For 7 crystals of space group Imm2, the table gives the net spin moments per atom as calculated with r2SCAN in VASP 6.6.1. Before these calculations, the structures were relaxed with PBE+U. Unlike the other columns, the mean atomic mass is taken from the formula, not from the calculations.

| crystal | net moment per atom (μB) | mean atomic mass (u) |
|---|---|---|
| Mn4O3F5 | 1.42 | 30.23 |
| VZnFe4O8 | 0.09 | 33.41 |
| VMnNi4O8 | 0.29 | 33.47 |
| RbTiFeO4 | 0.00 | 36.17 |
| CsMnAlO4 | 0.43 | 39.83 |
| Rb2Fe2As2O7 | 0.00 | 41.88 |
| CsVInO4 | 0.00 | 51.81 |

- The 3 crystals that contain manganese have a mean net spin moment per atom of 0.71 μB, the others one of 0.02 μB.
- As a tendency, the mean atomic mass is lower in those crystals whose net spin moment per atom is larger.
- Compare CsMnAlO4 and VZnFe4O8: the first has the larger net spin moment per atom, 0.43 μB against 0.09 μB, but its mean atomic mass is higher, 39.83 u against 33.41 u.